We calculate the density and minimum direct gap of 14 crystals that contain germanium with PBEsol in VASP, and the table below gives the results.

| crystal | density (g/cm³) | minimum direct gap (eV) |
|---|---|---|
| Mg2GeO4 (P-3m1) | 3.99 | 3.427 |
| Ti3GeO8 (Pm) | 2.98 | 3.070 |
| SiGeO4 (Pmmm) | 5.27 | 2.944 |
| Ge3Bi2O9 (P6_3/m) | 6.23 | 2.932 |
| Hf2GeO6 (P-3m1) | 9.61 | 2.273 |
| MgZn2GeO4 (Cm) | 4.95 | 1.730 |
| TiGeO4 (Pmn2_1) | 5.15 | 1.610 |
| Si3GeC2 (Cmc2_1) | 3.84 | 1.352 |
| MgCdGe2O4 (P4mm) | 4.76 | 1.145 |
| LaGe2BiO6 (R-3m) | 5.23 | 0.804 |
| Si10Ge5Sn (P1) | 3.67 | 0.422 |
| Ge4Te3Se (Pm) | 6.15 | 0.299 |
| CaCu2GeSe4 (I-4) | 4.81 | 0.263 |
| Ge4Sn3Te3Se4 (R3m) | 6.24 | 0.221 |

Ti3GeO8 gives the lowest density we find in this table, 2.98 g/cm³, while Hf2GeO6 gives the highest density, 9.61 g/cm³. The minimum direct gap does not follow the density in any clear way in this set. SiGeO4 and LaGe2BiO6 have nearly the same density (5.27 g/cm³ and 5.23 g/cm³), but clearly different values of minimum direct gap: 2.944 eV and 0.804 eV.